### Computed elastic constant C33, mean nearest-neighbour distance and longitudinal speed of sound in crystals that contain germanium

The following table gives the elastic constant C33, mean nearest-neighbour distance and longitudinal speed of sound of 9 crystals that contain germanium. Every value in it was calculated with PET-OMAD-S in UPET.

| crystal | C33 (GPa) | mean nearest-neighbour distance (Å) | longitudinal speed of sound (km/s) |
|---|---|---|---|
| Cs2GeSnI6 (P4/m) | 43.4 | 3.147 | 2.518 |
| SrAuGe3 (I4mm) | 97.8 | 2.722 | 3.580 |
| Ge4SnTe2S3 (R3m) | 45.1 | 2.716 | 3.484 |
| Cs2GeCS (P-6m2) | 73.9 | 2.670 | 3.329 |
| ZrTaGe2 (R-3m) | 172.6 | 2.628 | 4.783 |
| VSiGe (I4mm) | 332.3 | 2.566 | 7.035 |
| TaWGe2 (R-3m) | 179.5 | 2.560 | 4.180 |
| Nb3V3GaGe (R3) | 222.3 | 2.518 | 5.399 |
| Ge3Sn3N8 (R3) | 277.6 | 1.894 | 5.627 |

If I compare two crystals from the table, the one with the higher elastic constant C33 more often than not has the higher longitudinal speed of sound. I would point to Cs2GeCS and Ge4SnTe2S3 as a case that goes against this. Although Cs2GeCS has the higher elastic constant C33 (73.9 GPa, compared with 45.1 GPa), its longitudinal speed of sound (3.329 km/s) is lower than that of Ge4SnTe2S3 (3.484 km/s).